The calculations used PBEsol as implemented in VASP. They were carried out for 13 crystals that contain palladium. The table gives the resulting density of states near the Fermi level and magnetocrystalline anisotropy per volume.

| crystal | structure | DOS within 0.2 eV of the Fermi level (states/eV per atom) | magnetic anisotropy per volume, positive for an easy axis (MJ/m³) |
|---|---|---|---|
| Mn4Co3Pd | P4/mmm | 0.8 | 0.38 |
| FeNi2Pd | P4/mmm | 0.8 | 0.30 |
| Fe2CoPd | I4/mmm | 0.9 | 1.02 |
| Co2PdPt | Pmmm | 1.2 | 5.36 |
| Ti2MnAl2FePd2 | P-4m2 | 0.4 | -0.02 |
| CoPd | Pmma | 1.1 | 0.08 |
| FeCo2Pd | P4/mmm | 0.9 | -0.35 |
| FePd3 | P4/mmm | 0.8 | 0.11 |
| CoPd | R-3m | 1.1 | 1.90 |
| CoCuPdPt | Pmmm | 1.3 | -8.98 |
| MnInPd2 | Heusler | 0.5 | 0.00 |
| FeNiPd2 | P4/mmm | 0.8 | -0.48 |
| MnPd7 | Cmmm | 1.5 | -0.07 |

In this table, the magnetocrystalline anisotropy per volume does not follow the density of states near the Fermi level in any clear way. Co2PdPt has the highest magnetocrystalline anisotropy per volume of the table, 5.36 MJ/m³. CoCuPdPt has the lowest, -8.98 MJ/m³.